Notes on films that contain aluminium: minimum direct gap and electron affinity

This table lists the minimum direct gap and electron affinity of 9 films that contain aluminium. All values were calculated with PBE+D3(BJ) in CP2K 2026.2. The structures used here come from an earlier relaxation with LDA.

```
crystal           crystal structure                    film  minimum direct gap (eV)  electron affinity (eV)
Al2O3(0001)                       –  9 Å, Al at the surface                    4.976                   1.402
Al3GaO6(0001)                     –  9 Å, Ga at the surface                    4.028                   2.197
La2AlGaO6(11-20)                R-3                   5.4 Å                    3.569                   2.450
AlN(110)                zinc blende                   4.6 Å                    2.135                   3.330
Al3InO6(0001)                     –  9 Å, In at the surface                    1.994                   2.327
LuAl3O6(0001)                     –  9 Å, Lu at the surface                    1.223                   0.590
GaAlAs2(010)                     Cm                   6.0 Å                    0.976                   4.322
Al3GaSbAs3(010)                  Cm                  10.2 Å                    0.943                   4.468
Al4C3(11-20)                   R-3m                   5.0 Å                    0.379                   4.300
```

Crystals with a larger minimum direct gap tend to have a smaller electron affinity. La2AlGaO6(11-20) and LuAl3O6(0001) break the pattern. La2AlGaO6(11-20) has the larger minimum direct gap, at 3.569 eV against 1.223 eV. Its electron affinity, 2.450 eV, is larger than the 0.590 eV of LuAl3O6(0001). The electron affinity spans a range from 0.590 eV for LuAl3O6(0001) to 4.468 eV for Al3GaSbAs3(010). Among the crystals that contain oxygen, 5 in all, the mean electron affinity is 1.793 eV. Among the others it is 4.105 eV.